# Calculated shear modulus and effective hole mass for a set of crystals of space group P-3m1 that contain selenium

This screening covered 6 crystals of space group P-3m1 that contain selenium. Their shear modulus and effective hole mass were computed with PBE+D3(BJ) in VASP 6.6.1 and are collected in the table.

\begin{tabular}{lrr}
\hline
crystal & shear modulus (GPa) & hole mass (mₑ) \\
\hline
Mo2Se3S & 42.4 & 0.927 \\
Mo2TeSe3 & 40.4 & 1.009 \\
Hf3Se2S4 & 27.6 & 0.307 \\
Hf2Se3S & 27.1 & 0.294 \\
GaInSe2 & 16.0 & 0.139 \\
In2SeS & 15.1 & 0.187 \\
\hline
\end{tabular}

In this set, a higher shear modulus generally comes with a larger effective hole mass, although the relation is not strict. Compare Mo2Se3S and Mo2TeSe3. The shear modulus of Mo2Se3S (42.4 GPa) is higher than that of Mo2TeSe3 (40.4 GPa), but the effective hole mass of Mo2Se3S (0.927 mₑ) is smaller than that of Mo2TeSe3 (1.009 mₑ).